Calculated band gap, mean nearest-neighbour distance and density for crystals that contain beryllium

Calculated band gap, mean nearest-neighbour distance and density for 14 crystals that contain beryllium. Method LDA, program GPAW 26.7.0.

```json
[
  {"crystal": "BeS", "structure": "P-3m1", "band gap (eV)": 3.29, "mean nearest-neighbour distance (Å)": 2.068, "density (g/cm³)": 2.268},
  {"crystal": "ZnBeS2", "structure": "P-4m2", "band gap (eV)": 2.83, "mean nearest-neighbour distance (Å)": 2.150, "density (g/cm³)": 3.573},
  {"crystal": "Be2CdS3", "structure": "I-4m2", "band gap (eV)": 2.63, "mean nearest-neighbour distance (Å)": 2.164, "density (g/cm³)": 3.746},
  {"crystal": "BeSnS2", "structure": "P3m1", "band gap (eV)": 0.42, "mean nearest-neighbour distance (Å)": 2.243, "density (g/cm³)": 3.829},
  {"crystal": "ZnBe3O4", "structure": "Amm2", "band gap (eV)": 3.73, "mean nearest-neighbour distance (Å)": 1.650, "density (g/cm³)": 3.974},
  {"crystal": "Be2SiSnN4", "structure": "Ama2", "band gap (eV)": 2.39, "mean nearest-neighbour distance (Å)": 1.769, "density (g/cm³)": 4.866},
  {"crystal": "Be2SiSnN4", "structure": "I-42m", "band gap (eV)": 2.85, "mean nearest-neighbour distance (Å)": 1.791, "density (g/cm³)": 4.890},
  {"crystal": "ZnBeSe2", "structure": "R3m", "band gap (eV)": 2.22, "mean nearest-neighbour distance (Å)": 2.255, "density (g/cm³)": 5.088},
  {"crystal": "BeTe", "structure": "wurtzite", "band gap (eV)": 2.06, "mean nearest-neighbour distance (Å)": 2.402, "density (g/cm³)": 5.295},
  {"crystal": "BeCd2Se3", "structure": "I-4m2", "band gap (eV)": 1.01, "mean nearest-neighbour distance (Å)": 2.424, "density (g/cm³)": 5.636},
  {"crystal": "Be2BiI", "structure": "P3m1", "band gap (eV)": 0.00, "mean nearest-neighbour distance (Å)": 2.440, "density (g/cm³)": 6.029},
  {"crystal": "BeHgS2", "structure": "P3m1", "band gap (eV)": 0.77, "mean nearest-neighbour distance (Å)": 2.176, "density (g/cm³)": 6.085},
  {"crystal": "MgBePb2As4", "structure": "I-4", "band gap (eV)": 0.00, "mean nearest-neighbour distance (Å)": 2.392, "density (g/cm³)": 6.201},
  {"crystal": "HfBeSi", "structure": "P6_3/mmc", "band gap (eV)": 0.00, "mean nearest-neighbour distance (Å)": 2.324, "density (g/cm³)": 8.823}
]
```

In most rows a larger band gap goes with a lower density. ZnBeSe2 vs BeSnS2: the band gap of ZnBeSe2 is larger (2.22 eV vs 0.42 eV), its density higher (5.088 g/cm³ vs 3.829 g/cm³). Contrary to the trend. Of all entries, HfBeSi has the highest density and BeS the lowest (8.823 g/cm³ and 2.268 g/cm³).